Properties of crystals that contain aluminium: Poisson's ratio, elastic constant C44 and longitudinal speed of sound

The table below lists the Poisson's ratio, elastic constant C44 and longitudinal speed of sound of 20 crystals that contain aluminium, calculated with SevenNet-l3i5 in SevenNet.

<table>
<tr><th>crystal</th><th>Poisson's ratio</th><th>C44 (GPa)</th><th>longitudinal speed of sound (km/s)</th></tr>
<tr><td>AlInAu (half-Heusler)</td><td>0.44</td><td>9</td><td>3.34</td></tr>
<tr><td>SrLiAl (P6_3/mmc)</td><td>0.26</td><td>11</td><td>4.08</td></tr>
<tr><td>AlCuPt2 (I-4m2)</td><td>0.43</td><td>16</td><td>4.04</td></tr>
<tr><td>AlGaIn2Se6 (P-6m2)</td><td>0.36</td><td>23</td><td>3.73</td></tr>
<tr><td>AlGa3Cu4O8 (P-3m1)</td><td>0.33</td><td>31</td><td>6.38</td></tr>
<tr><td>Al4CuAg (P4/mmm)</td><td>0.36</td><td>31</td><td>5.28</td></tr>
<tr><td>Al2NiRu (P4/mmm)</td><td>0.39</td><td>32</td><td>5.79</td></tr>
<tr><td>Al2Cu2Ag (R3m)</td><td>0.37</td><td>33</td><td>4.91</td></tr>
<tr><td>ZrAlCu2 (Heusler)</td><td>0.40</td><td>35</td><td>5.06</td></tr>
<tr><td>YAlO3 (P3m1)</td><td>0.29</td><td>40</td><td>5.65</td></tr>
<tr><td>Al2NiCu2 (R3m)</td><td>0.36</td><td>42</td><td>5.84</td></tr>
<tr><td>Hf2NbAlN4 (I-4m2)</td><td>0.36</td><td>50</td><td>6.18</td></tr>
<tr><td>Zr3Hf3AlGe (R-3)</td><td>0.34</td><td>50</td><td>4.11</td></tr>
<tr><td>TaAl2Cu (P4/mmm)</td><td>0.35</td><td>53</td><td>5.08</td></tr>
<tr><td>YAlIn2O6 (R3)</td><td>0.30</td><td>66</td><td>6.30</td></tr>
<tr><td>Mn6AlSi (Pm-3)</td><td>0.27</td><td>68</td><td>6.84</td></tr>
<tr><td>AlGa4InN6 (P3m1)</td><td>0.28</td><td>71</td><td>6.93</td></tr>
<tr><td>CrAlMo (I4mm)</td><td>0.35</td><td>75</td><td>5.98</td></tr>
<tr><td>AlGa4N5 (R-3m)</td><td>0.30</td><td>85</td><td>7.36</td></tr>
<tr><td>Sr2NbAlO6 (Fm-3m)</td><td>0.27</td><td>106</td><td>7.40</td></tr>
</table>

Values of the elastic constant C44 extend from 106 GPa in the case of Sr2NbAlO6 to 9 GPa in the case of AlInAu. As a rule, though with some exceptions, the elastic constant C44 is higher for crystals whose longitudinal speed of sound is higher.

Against this tendency, the elastic constant C44 of AlGa3Cu4O8 is lower than that of TaAl2Cu, 31 GPa as opposed to 53 GPa, even though AlGa3Cu4O8 has the higher longitudinal speed of sound of the two (6.38 km/s as opposed to 5.08 km/s). Averaged over the 3 crystals that contain nitrogen, the elastic constant C44 is 69 GPa. The remaining crystals give a mean of 42 GPa.